Computed density and volume per atom of selected crystals that contain indium

Here we collect calculated density and volume per atom for 13 crystals that contain indium. The calculations used PET-OMAD-S and were run in UPET.

| crystal | structure | density (g/cm³) | volume per atom (Å³) |
|---|---|---|---|
| Al2InP3 | I-4m2 | 3.30 | 21.975 |
| AlGa4InSb6 | P3m1 | 5.38 | 29.599 |
| YSc5InN7 | Cm | 5.30 | 11.794 |
| GaInTl2Se4 | I-42m | 7.18 | 26.273 |
| Al5In3N8 | P3m1 | 5.00 | 12.279 |
| Sr2VInS6 | Pmm2 | 3.71 | 23.873 |
| Al5In3Sb3As2P3 | Pm | 4.36 | 25.855 |
| In2BN3 | P3m1 | 6.36 | 12.298 |
| Ga3InP4 | Pmm2 | 4.36 | 21.346 |
| In2O3 | C2/m | 6.97 | 13.235 |
| Mg2InB6 | P6/mmm | 4.18 | 10.069 |
| AlIn2P3 | Cm | 4.10 | 23.608 |
| GaInP2 | R-3m | 5.58 | 18.349 |

Looking at the volume per atom column, the largest value is 29.599 Å³ for AlGa4InSb6 and the smallest is 10.069 Å³ for Mg2InB6. Knowing the volume per atom of a crystal in this table tells you little about its density.

To obtain the density, divide the mean atomic mass by the volume per atom. If the mass is given in u and the volume in Å³, a factor of 1.6605 converts the result to g/cm³. If we separate out the 3 crystals that contain nitrogen, their mean volume per atom comes to 12.124 Å³, against 21.418 Å³ for the rest. Although the volume per atom of GaInTl2Se4 (26.273 Å³) is close to that of Al5In3Sb3As2P3 (25.855 Å³), their densities differ clearly, at 7.18 g/cm³ and 4.36 g/cm³.